Crystals of three elements: computed Fermi velocities

The table below covers 7 crystals of three elements. Its columns give the Fermi velocities. None of these values was measured. They come from PBE+U calculations in GPAW. The structures used here come from an earlier relaxation with PBE. Unlike the other columns, the mean atomic mass depends only on the formula.

| crystal | structure | mean Fermi velocity (×10⁵ m/s) | mean atomic mass (u) |
|---|---|---|---|
| ZnSnO2 | P-6m2 | 5.14 | 54 |
| InCuO2 | P4mm | 5.23 | 53 |
| ZnCuO2 | P-6m2 | 2.97 | 40 |
| CuScO2 | P4/mmm | 5.00 | 35 |
| AlCuO2 | P3m1 | 1.32 | 31 |
| MgCuO2 | P-6m2 | 3.37 | 30 |
| MgCuO2 | R-3m | 1.43 | 30 |

The Fermi velocity spans a range from 1.32 ×10⁵ m/s for AlCuO2 to 5.23 ×10⁵ m/s for InCuO2. Crystals with a higher Fermi velocity tend to have a higher mean atomic mass as well. MgCuO2 (P-6m2) and AlCuO2 break the pattern. MgCuO2 (P-6m2) has the higher Fermi velocity, at 3.37 ×10⁵ m/s against 1.32 ×10⁵ m/s. Its mean atomic mass, 30 u, is lower than the 31 u of AlCuO2.